### Computed formation energy, volume per atom and density for crystals of space group Pm-3m

The formation energy, volume per atom and density of 15 crystals of space group Pm-3m were computed at the PBE level with ABINIT. The table below gives the results. The mean atomic mass column followed directly from each formula and was not calculated.

```
crystal   formation energy (eV/atom)  mean atomic mass (u)  volume per atom (Å³)  density (g/cm³)
Pb4Te3Se                      -0.430                 161.3                 34.16              7.8
ZrIn3N4                       -0.059                  61.5                 13.24              7.7
Pb4TeSe3                      -0.505                 149.2                 31.49              7.9
Ca4TeS3                       -1.950                  48.0                 25.82              3.1
ZrTi3C4                       -0.836                  35.4                 10.98              5.3
Hf3TaC4                       -0.927                  95.6                 12.18             13.0
MgZn3O4                       -1.623                  35.6                 10.00              5.9
HfTa3C4                       -0.755                  96.2                 11.49             13.9
Hf3TiC4                       -0.929                  78.9                 12.06             10.9
Mg3ZnO4                       -2.327                  25.3                  9.75              4.3
CdNi3N                        -0.059                  60.5                 11.48              8.7
Zr3InN4                       -1.107                  55.6                 12.56              7.3
CdCo3N                         0.047                  60.6                 11.37              8.9
HfTi3C4                       -0.863                  46.3                 10.87              7.1
Zr3TiC4                       -0.859                  46.2                 12.42              6.2
```

Across the table, the volume per atom ranged from 9.75 Å³ for Mg3ZnO4 to 34.16 Å³ for Pb4Te3Se. Crystals with a higher mean atomic mass mostly had a larger volume per atom as well. HfTa3C4 and Ca4TeS3 went against this tendency. HfTa3C4 had the higher mean atomic mass (96.2 u against 48.0 u), yet its volume per atom (11.49 Å³) was smaller than that of Ca4TeS3 (25.82 Å³). CdCo3N and Zr3TiC4 formed a further exception. CdCo3N had the higher mean atomic mass (60.6 u against 46.2 u), yet its volume per atom was smaller (11.37 Å³ against 12.42 Å³). Averaged over the 3 crystals that contain tellurium, the volume per atom was 30.49 Å³, against 11.53 Å³ for the rest.